### Calculated Fermi velocity and density of states near the Fermi level of crystals of space group R3m

For 10 crystals of space group R3m, the Fermi velocity and density of states near the Fermi level were computed at the PBE level with SIESTA. The results are collected in the table. Prior to these calculations, all structures were relaxed using PBEsol. The mean atomic mass is not a result of the calculations but follows directly from the formula.

```
crystal,mean Fermi velocity (×10⁵ m/s),mean atomic mass (u),DOS within 0.2 eV of the Fermi level (states/eV per atom)
CdNiTeSe,3.585,94.4,1.03
VSiC2,2.656,25.8,0.51
CuRuTeSe,4.061,92.8,0.50
CrCdTeSe,3.130,92.7,0.49
TiNbCN,6.502,41.7,0.33
TiTaCN,6.864,63.7,0.33
HfTiCN,6.759,63.1,0.29
ZrTaCN,7.792,74.5,0.29
HfTaCN,7.993,96.4,0.29
GeSn2C,4.368,80.5,0.18
```

Where the Fermi velocity is higher, the density of states near the Fermi level is, as a rule, lower. Against this trend, the density of states near the Fermi level of TiTaCN (0.33 states/eV per atom) is higher than that of GeSn2C (0.18 states/eV per atom), even though the Fermi velocity of TiTaCN (6.864 ×10⁵ m/s) is higher than that of GeSn2C (4.368 ×10⁵ m/s). The mean density of states near the Fermi level amounts to 0.67 states/eV per atom among the 3 crystals that contain selenium and to 0.32 states/eV per atom among the rest.